This table holds calculated surface energy, mean nearest-neighbour distance, density of states near the Fermi level and work function for 6 films with (010) faces that contain gold. The calculations used PBEsol and were run in Quantum ESPRESSO 7.5.

| crystal | crystal structure | film | surface energy (J/m²) | mean nearest-neighbour distance (Å) | DOS within 0.2 eV of the Fermi level (states/eV per atom) | work function (eV) |
|---|---|---|---|---|---|---|
| AgAu2(010) | Immm | 6.1 Å | 1.20 | 2.847 | 0.30 | 4.99 |
| AuPdSn8(010) | C222 | 17.4 Å | 0.46 | 2.772 | 0.45 | 4.06 |
| LaAu(010) | Cmcm | 22.7 Å | 0.81 | 3.096 | 0.87 | 2.78 |
| AuSe(010) | C2/m | 3.7 Å | 0.65 | 2.424 | 0.22 | 4.41 |
| Au3Pt(010) | C2/m | 8.5 Å | 1.52 | 2.754 | 0.48 | 5.26 |
| La2AuPt(010) | Amm2 | 5.9 Å | 1.09 | 2.928 | 0.76 | 3.27 |

Au3Pt(010) has the largest work function in the table, at 5.26 eV. LaAu(010) has the smallest, at 2.78 eV. The work function and the mean nearest-neighbour distance tend to move in opposite directions in this table. AgAu2(010) and AuPdSn8(010) go against this tendency. AgAu2(010) has the larger work function of the two (4.99 eV against 4.06 eV). Yet its mean nearest-neighbour distance is larger: 2.847 Å against 2.772 Å.